## Calculated mean nearest-neighbour distance and Fermi velocity for crystals of two elements

For 10 crystals of two elements, the mean nearest-neighbour distance and Fermi velocity were calculated with r2SCAN using VASP, and the table gives the results.

```
crystal   structure  mean nearest-neighbour distance (Å)  mean Fermi velocity (×10⁵ m/s)
HgO       CsCl type                                2.590                            1.77
CeN       rock salt                                2.519                            2.30
NiPd        WC type                                2.595                            2.38
HfF2         I4/mmm                                2.292                            3.80
SbO2       fluorite                                2.266                            3.90
Ca3Ga         Fm-3m                                3.402                            3.93
TiIr3    Cu3Au type                                2.728                            4.82
CoMo      CsCl type                                2.596                            5.07
PtSb      rock salt                                2.751                           12.11
Cd3Pd    Cu3Au type                                2.974                           12.63
```

Ca3Ga has the largest mean nearest-neighbour distance, 3.402 Å, while SbO2 has the smallest, 2.266 Å. Crystals with a higher Fermi velocity mostly have a larger mean nearest-neighbour distance as well. SbO2 and HgO run against this tendency: SbO2 has the higher Fermi velocity (3.90 ×10⁵ m/s against 1.77 ×10⁵ m/s), yet its mean nearest-neighbour distance is smaller, 2.266 Å against 2.590 Å. SbO2 and Ca3Ga match closely in Fermi velocity (3.90 ×10⁵ m/s, 3.93 ×10⁵ m/s) yet not in mean nearest-neighbour distance (2.266 Å, 3.402 Å).